Using SevenNet and SevenNet-0+D3(BJ), the longitudinal speed of sound and volume per atom were calculated for 16 crystals that contain oxygen. The results are tabulated below.

| crystal | longitudinal speed of sound (km/s) | volume per atom (Å³) |
|---|---|---|
| Rb2NiO2 (I4/mmm) | 3.24 | 22.5 |
| Hf4SN4O (Cm) | 2.55 | 19.9 |
| La2YCu3O6 (C2/m) | 5.07 | 17.1 |
| Ba3HfSn2O9 (P4/mmm) | 6.02 | 14.5 |
| KLaSn2O6 (P4/mmm) | 6.23 | 13.6 |
| ScInO3 (R3m) | 6.63 | 13.0 |
| NbTlO4 (P2/c) | 4.83 | 12.9 |
| KTaO3 (cubic perovskite) | 7.07 | 12.9 |
| Sc3BiO6 (R3) | 6.23 | 12.6 |
| MgNb2O6 (P2_12_12) | 6.51 | 11.6 |
| MgCdGeSnO6 (R3) | 6.15 | 11.5 |
| SiSn3O8 (P2) | 7.02 | 11.0 |
| MgZnGa4O8 (F-43m) | 6.82 | 10.6 |
| YAlO3 (Imma) | 7.63 | 10.2 |
| AlGa2InO6 (R3) | 6.99 | 10.2 |
| In4Si3GeO14 (R-3m) | 7.27 | 10.0 |

There is a general tendency for the longitudinal speed of sound to decrease as the volume per atom increases, with some departures from it. One departure concerns ScInO3 and MgCdGeSnO6. The volume per atom is 13.0 Å³ for ScInO3 and 11.5 Å³ for MgCdGeSnO6, while the longitudinal speed of sound is 6.63 km/s and 6.15 km/s respectively, so the longitudinal speed of sound of ScInO3 is higher despite the larger volume per atom.